This table covers 14 crystals that contain erbium. The columns give net spin moment per atom, volume per atom and degree of spin polarisation near the Fermi level, calculated with PBEsol in VASP.

| crystal | structure | net moment per atom (μB) | volume per atom (Å³) | degree of spin polarisation (%) |
|---|---|---|---|---|
| ErPt2Si2 | I4/mmm | 0.5 | 16.757 | 57 |
| ErYZnCd | F-43m | 0.6 | 23.588 | 58 |
| ErNi4Au | F-43m | 0.6 | 13.374 | 62 |
| ErRh3C | Pm-3m | 0.6 | 13.917 | 65 |
| ErScGaAu | F-43m | 0.6 | 20.416 | 67 |
| ErAg4Re | F-43m | 0.5 | 17.963 | 71 |
| ErZrC4 | Pmmm | 0.4 | 10.207 | 77 |
| ErScC4 | Pmmm | 0.4 | 9.680 | 78 |
| LiErAg2 | P4/mmm | 0.6 | 20.377 | 81 |
| ErAl3 | Cu3Au type | 0.6 | 18.359 | 86 |
| Er3AlN | Pm-3m | 1.6 | 21.029 | 86 |
| ErTaS2O2 | R-3m | 0.5 | 15.020 | 89 |
| ErAuSn | half-Heusler | 0.9 | 24.604 | 90 |
| Er2BiO2 | I4/mmm | 1.1 | 19.925 | 95 |

A larger net spin moment per atom mostly goes with a larger volume per atom. ErNi4Au and ErAg4Re break the trend. The net spin moment per atom is larger for ErNi4Au (0.6 μB) than for ErAg4Re (0.5 μB). The volume per atom is smaller for ErNi4Au (13.374 Å³) than for ErAg4Re (17.963 Å³). The mean volume per atom is 11.268 Å³ for the 3 crystals that contain carbon. It is 19.219 Å³ for the rest.